Substitution energy, distance to the site's neighbours and change in volume per atom for a set of aluminium-doped crystals that contain lead

Calculations with PBE, performed in VASP, yield the substitution energy, distance to the site's neighbours and change in volume per atom of the 7 aluminium-doped crystals that contain lead listed below.

| crystal | crystal structure | defect | substitution energy (eV) | mean distance to neighbours (Å) | change in volume (%) |
|---|---|---|---|---|---|
| SnPb5Se6 | P2/m | Al-doped, cell of 24 atoms | 0.54 | 2.688 | -2.78 |
| Li2CdPb | Heusler | Al-doped, cell of 32 atoms | 0.44 | 2.954 | -0.96 |
| ScTaPb2O6 | Amm2 | Al-doped, cell of 30 atoms | -0.53 | 1.842 | -0.33 |
| Si5Pb | P3m1 | Al-doped, cell of 24 atoms | -1.24 | 2.424 | -2.52 |
| PbTiO3 | I4/m | Al-doped, cell of 40 atoms | -1.68 | 1.902 | -2.72 |
| SiPbC2 | P-4m2 | Al-doped, cell of 32 atoms | 0.43 | 2.062 | 1.20 |
| SnPb2S3 | P2_1/m | Al-doped, cell of 24 atoms | -0.06 | 2.509 | -2.21 |

A larger distance to the site's neighbours goes, as a rule, with a higher substitution energy. The tendency does not hold for Al-doped Li2CdPb and Al-doped SnPb5Se6. With a distance to the site's neighbours of 2.954 Å, Al-doped Li2CdPb exceeds Al-doped SnPb5Se6 (2.688 Å), but the substitution energy of Al-doped Li2CdPb, 0.44 eV, is lower than that of Al-doped SnPb5Se6, 0.54 eV. With respect to the substitution energy, the extremes are Al-doped SnPb5Se6 at 0.54 eV and Al-doped PbTiO3 at -1.68 eV.